Calculations with r2SCAN, carried out in VASP 6.6.1, provided the band gaps of the 7 crystals of space group Cm that contain nitrogen given in the table. Unlike the other columns, the mean atomic mass is not obtained from the calculations but from the formula of each crystal.

| crystal | band gap (eV) | mean atomic mass (u) |
|---|---|---|
| ScAl7N8 | 4.69 | 21.6 |
| LaAl3N4 | 2.46 | 34.5 |
| YAl7N8 | 3.81 | 24.4 |
| GaN | 1.29 | 41.9 |
| Al2GaN3 | 3.88 | 27.6 |
| ScAl3N4 | 4.28 | 22.7 |
| W2N3 | 0.00 | 81.9 |

In general, a larger band gap is accompanied by a lower mean atomic mass. This trend is not followed by Al2GaN3 and YAl7N8. For Al2GaN3, the band gap is 3.88 eV and the mean atomic mass is 27.6 u, while for YAl7N8 they are 3.81 eV and 24.4 u. Thus the band gap of Al2GaN3 is larger, but its mean atomic mass is higher. With 4.69 eV, ScAl7N8 has the largest band gap of all crystals in the table, whereas the band gap of W2N3 is smallest, at 0.00 eV.